The table below covers 6 elemental crystals. For each one it gives the Fermi velocity, degree of spin polarisation near the Fermi level, density of states near the Fermi level and maximum atomic spin moment as I computed them with PW91 in FLEUR. I took the crystal structures from an earlier relaxation with PBEsol and did not relax them again.

| crystal | mean Fermi velocity (×10⁵ m/s) | degree of spin polarisation (%) | DOS within 0.2 eV of the Fermi level (states/eV per atom) | max. spin moment of an atom (μB) |
|---|---|---|---|---|
| Ni (bcc) | 2.760 | 54.6 | 1.64 | 0.53 |
| Ni (P6_3/mmc) | 2.174 | 79.7 | 1.70 | 0.67 |
| Co (fcc) | 3.794 | 73.7 | 1.13 | 1.67 |
| Co (P6_3/mmc) | 3.289 | 64.7 | 0.88 | 1.67 |
| Co (bcc) | 3.313 | 79.8 | 1.43 | 1.76 |
| Fe (bcc) | 4.229 | 44.1 | 0.94 | 2.13 |

Fe has the largest maximum atomic spin moment in the table at 2.13 μB, and Ni (bcc) has the smallest maximum atomic spin moment at 0.53 μB. I see a tendency for a larger maximum atomic spin moment to come with a higher Fermi velocity, with a few entries that don't follow it. It doesn't hold for every pair. For Ni (P6_3/mmc) I get a maximum atomic spin moment of 0.67 μB and a Fermi velocity of 2.174 ×10⁵ m/s, for Ni (bcc) a maximum atomic spin moment of 0.53 μB and a Fermi velocity of 2.760 ×10⁵ m/s, so Ni (P6_3/mmc) has the larger maximum atomic spin moment but its Fermi velocity is lower. I get a mean maximum atomic spin moment of 1.70 μB for the 3 crystals that contain cobalt and 1.11 μB for all others.